### Calculated band gap and effective hole mass for crystals that contain selenium

This table covers 12 crystals that contain selenium. It shows band gap and effective hole mass. These were computed with r2SCAN, using VASP.

\begin{tabular}{lrr}
\hline
crystal & band gap (eV) & hole mass (mₑ) \\
\hline
B2Se3 (P3\_121) & 2.012 & 2.002 \\
Au3AsSe3 (R3c) & 1.340 & 1.086 \\
Bi4Se4I3Br (Pm) & 1.800 & 1.086 \\
KNaH2SeS (Pm) & 3.214 & 0.968 \\
Mg3Te2Se (C222) & 1.838 & 0.544 \\
CsLuSeS (P2/m) & 2.211 & 0.474 \\
Mg3ZnCd4Te5Se3 (Pm) & 1.429 & 0.386 \\
Cd12TeSe2S9 (P31m) & 0.942 & 0.376 \\
Zn6Te3Se2S (P3m1) & 0.882 & 0.301 \\
Cd2SeS (P-4m2) & 1.215 & 0.297 \\
MgPb2TeSe2 (I4/mmm) & 0.744 & 0.270 \\
Pb6Te3SeS2 (Cm) & 0.924 & 0.180 \\
\hline
\end{tabular}

- Band gap and effective hole mass tend to go together. Where the band gap is larger, the effective hole mass is usually larger too.
- CsLuSeS and Au3AsSe3 are one exception. The band gap of CsLuSeS is larger (2.211 eV against 1.340 eV). But its effective hole mass is smaller (0.474 mₑ against 1.086 mₑ).
- A further exception is KNaH2SeS compared with B2Se3. KNaH2SeS has a larger band gap (3.214 eV vs. 2.012 eV), but its effective hole mass is smaller (0.968 mₑ vs. 2.002 mₑ).
- 6 crystals here contain tellurium. Their mean effective hole mass is 0.343 mₑ. For the others, it is 0.985 mₑ.